Calculated mean nearest-neighbour distance and maximum zone-centre phonon frequency without LO shift of crystals of three elements

For 13 crystals of three elements, the mean nearest-neighbour distance and maximum zone-centre phonon frequency without LO shift were calculated with PBEsol using the unnamed code and are given below.

| crystal | mean nearest-neighbour distance (Å) | max. phonon at Γ, no LO shift (cm⁻¹) |
|---|---|---|
| PbIF (P4/nmm) | 2.805 | 267 |
| TiAlAg2 (P4/mmm) | 2.762 | 246 |
| TiAl6Mo (P4/mmm) | 2.677 | 375 |
| Zn2CdTe3 (P3m1) | 2.658 | 195 |
| GaIn3As4 (Pmm2) | 2.546 | 241 |
| Zn4Te3Se (Pm) | 2.535 | 207 |
| AlCuAu (half-Heusler) | 2.515 | 248 |
| ScAgS2 (R3m) | 2.480 | 370 |
| Ti2SnC (P6_3/mmc) | 2.325 | 629 |
| Nb2AsC (P6_3/mmc) | 2.323 | 627 |
| TaInO4 (I4_1/amd) | 2.004 | 873 |
| Ga2AsN3 (Imm2) | 1.966 | 668 |
| Si2CO6 (C222) | 1.480 | 1259 |

Crystals with a higher maximum zone-centre phonon frequency without LO shift mostly have a smaller mean nearest-neighbour distance. The tendency fails for PbIF and Zn4Te3Se. Although PbIF has the higher maximum zone-centre phonon frequency without LO shift, 267 cm⁻¹ against 207 cm⁻¹, its mean nearest-neighbour distance of 2.805 Å is larger than the 2.535 Å of Zn4Te3Se. In this set, Si2CO6 has the smallest mean nearest-neighbour distance, 1.480 Å, and PbIF the largest, 2.805 Å.